# Table of volume per atom and density for crystals of space group P6_3/mmc

For 18 crystals of space group P6_3/mmc, we worked out the volume per atom and density. The method was r2SCAN, and the program was VASP 6.6.1. The table shows the values. Unlike the other columns, the mean atomic mass is not calculated. It is taken from the formula.

```
crystal     mean atomic mass (u)  volume per atom (Å³)  density (g/cm³)
Li2CO3                        12                  9.37             2.18
LuAlO3                        50                 11.34             7.32
Na2CO3                        18                 11.98             2.45
BaNbO3                        56                 14.17             6.52
Ba3SrTa2O9                    67                 16.70             6.67
V2Cu3Sb4                      87                 18.36             7.83
HfAg3                        126                 18.36            11.35
YRe2                         154                 18.55            13.77
CaCuAs                        60                 19.91             4.96
Zr2S                          72                 20.43             5.81
LaSeF                         79                 21.16             6.20
Sc2Al                         39                 21.31             3.04
Li2HgPb                      105                 23.27             7.52
BaPtS3                        86                 23.80             5.98
GaHg3                        168                 24.15            11.54
MgSn3                         95                 25.35             6.23
RbTaBr3                      101                 30.15             5.58
BaAuBi                       181                 33.08             9.09
```

There is a trend in the table. Crystals with a larger volume per atom tend to have a higher mean atomic mass. BaPtS3 and YRe2 go against this trend. The volume per atom of BaPtS3 is larger (23.80 Å³ against 18.55 Å³). But its mean atomic mass is lower (86 u against 154 u). Sc2Al and V2Cu3Sb4 do not follow the trend either. The mean atomic mass of Sc2Al (39 u) is lower than the mean atomic mass of V2Cu3Sb4 (87 u). This is even though the volume per atom of Sc2Al (21.31 Å³) is larger than that of V2Cu3Sb4 (18.36 Å³). In the table, the volume per atom ranges from 9.37 Å³ for Li2CO3 to 33.08 Å³ for BaAuBi. So BaAuBi has the largest volume per atom and Li2CO3 the smallest volume per atom.